For 10 crystals of space group P4/mmm that contain oxygen, the density of states near the Fermi level and maximum atomic spin moment were calculated at the LDA level using SIESTA. The results are collected in the following table. Structural relaxation was carried out separately, with r2SCAN, prior to these calculations. The mean atomic mass column is derived from the formula of each crystal, not calculated.

| crystal | DOS within 0.2 eV of the Fermi level (states/eV per atom) | mean atomic mass (u) | max. spin moment of an atom (μB) |
|---|---|---|---|
| Ca2TiVO6 | 0.26 | 27.50 | 0.4 |
| Sr2TiVO6 | 0.26 | 37.00 | 0.5 |
| Ba2TiVO6 | 0.26 | 46.95 | 0.6 |
| TiVPb2O6 | 0.26 | 60.92 | 0.6 |
| HfVO4 | 0.43 | 48.90 | 1.0 |
| Ca2TaFeO6 | 0.28 | 41.29 | 2.9 |
| Sr2TaFeO6 | 0.27 | 50.80 | 3.1 |
| TaFePb2O6 | 0.31 | 74.72 | 3.2 |
| Ba2NbFeO6 | 0.26 | 51.94 | 3.3 |
| Ba2TaFeO6 | 0.25 | 60.74 | 3.3 |

In the series Ca2TiVO6 0.4 μB, Sr2TiVO6 0.5 μB, Ba2TiVO6 0.6 μB, one element moves down a group of the periodic table, and the maximum atomic spin moment rises at each step. In general, the higher the mean atomic mass, the larger the maximum atomic spin moment, although the trend is not strict.

An exception: TiVPb2O6 has a higher mean atomic mass than Sr2TaFeO6 (60.92 u and 50.80 u), but the maximum atomic spin moment of TiVPb2O6, 0.6 μB, is smaller than that of Sr2TaFeO6, 3.1 μB. The mean atomic mass hardly separates TiVPb2O6 (60.92 u) from Ba2TaFeO6 (60.74 u). The maximum atomic spin moment does: 0.6 μB against 3.3 μB. Of the crystals in the table, 5 contain vanadium. Their mean maximum atomic spin moment is 0.6 μB, against 3.2 μB for the others.